For 21 films that contain indium, the table reports the minimum direct gap, ionisation energy and electron affinity, computed at the PBEsol level in GPAW 26.7.0. All calculations start from structures previously relaxed with PBE.

<table>
<tr><th>crystal</th><th>crystal structure</th><th>film</th><th>minimum direct gap (eV)</th><th>ionisation energy (eV)</th><th>electron affinity (eV)</th></tr>
<tr><td>SrIn2SbP(11-20)</td><td>P6_3mc</td><td>4.4 Å</td><td>0.53</td><td>3.773</td><td>3.258</td></tr>
<tr><td>YScInN3(110)</td><td>I4mm</td><td>7.1 Å</td><td>0.73</td><td>3.816</td><td>3.089</td></tr>
<tr><td>Sc3Al2InN6(11-20)</td><td>–</td><td>9 Å, In at the surface</td><td>0.59</td><td>3.819</td><td>3.345</td></tr>
<tr><td>GaIn2Sb2As(010)</td><td>Cm</td><td>6.7 Å</td><td>0.75</td><td>4.699</td><td>4.329</td></tr>
<tr><td>GaInSbP(11-20)</td><td>R3m</td><td>8.6 Å</td><td>0.89</td><td>4.737</td><td>3.860</td></tr>
<tr><td>Ga2InAs3(010)</td><td>Imm2</td><td>18.7 Å</td><td>0.46</td><td>4.799</td><td>4.343</td></tr>
<tr><td>InAs(110)</td><td>zinc blende</td><td>19.6 Å</td><td>0.23</td><td>4.852</td><td>4.619</td></tr>
<tr><td>GaIn4As5(100)</td><td>Imm2</td><td>8.6 Å</td><td>0.90</td><td>4.879</td><td>3.982</td></tr>
<tr><td>InBP2(11-20)</td><td>P3m1</td><td>7.3 Å</td><td>0.95</td><td>4.881</td><td>4.322</td></tr>
<tr><td>GaIn2As3(100)</td><td>Imm2</td><td>6.4 Å</td><td>0.92</td><td>4.916</td><td>4.431</td></tr>
<tr><td>AgInTe2(100)</td><td>P-42_1m</td><td>3.7 Å</td><td>0.82</td><td>4.944</td><td>4.436</td></tr>
<tr><td>AlIn2As3(010)</td><td>Cc</td><td>6.4 Å</td><td>0.77</td><td>5.017</td><td>4.567</td></tr>
<tr><td>GaInAs2(11-20)</td><td>P3m1</td><td>10.5 Å</td><td>0.80</td><td>5.042</td><td>4.239</td></tr>
<tr><td>In2CO(11-20)</td><td>P3m1</td><td>3.7 Å</td><td>0.86</td><td>5.151</td><td>4.783</td></tr>
<tr><td>GaIn2SbP2(11-20)</td><td>P3m1</td><td>4.3 Å</td><td>1.76</td><td>5.207</td><td>3.602</td></tr>
<tr><td>CsInI2(10-10)</td><td>P-3m1</td><td>17.9 Å</td><td>2.49</td><td>5.210</td><td>2.833</td></tr>
<tr><td>AlGaIn2P4(11-20)</td><td>P3m1</td><td>10.1 Å</td><td>1.55</td><td>5.374</td><td>3.861</td></tr>
<tr><td>Ga2InAsP2(100)</td><td>Imm2</td><td>4.0 Å</td><td>1.81</td><td>5.436</td><td>3.673</td></tr>
<tr><td>AlInP2(11-20)</td><td>R3m</td><td>6.1 Å</td><td>0.61</td><td>5.474</td><td>4.870</td></tr>
<tr><td>GaInP2(11-20)</td><td>P3m1</td><td>6.1 Å</td><td>1.35</td><td>5.565</td><td>4.477</td></tr>
<tr><td>GaInO3(0001)</td><td>R-3</td><td>14.3 Å</td><td>1.56</td><td>6.228</td><td>4.686</td></tr>
</table>

- Values of the ionisation energy lie between 3.773 eV, for SrIn2SbP(11-20), and 6.228 eV, for GaInO3(0001).
- The ionisation energy and the minimum direct gap broadly increase together: where the ionisation energy is higher, the minimum direct gap is usually larger.
- One case that departs from this is AlInP2(11-20), whose ionisation energy of 5.474 eV exceeds the 4.881 eV of InBP2(11-20), while its minimum direct gap of 0.61 eV is smaller than the 0.95 eV of InBP2(11-20).
- InAs(110) and YScInN3(110) also do not follow the tendency. The ionisation energy of InAs(110) is 4.852 eV and that of YScInN3(110) is 3.816 eV, so InAs(110) has the higher ionisation energy. Its minimum direct gap, however, is 0.23 eV, which is smaller than the 0.73 eV of YScInN3(110).
- Ga2InAsP2(100) and AlInP2(11-20) have nearly the same ionisation energy (5.436 eV and 5.474 eV) but clearly different values of the minimum direct gap (1.81 eV and 0.61 eV).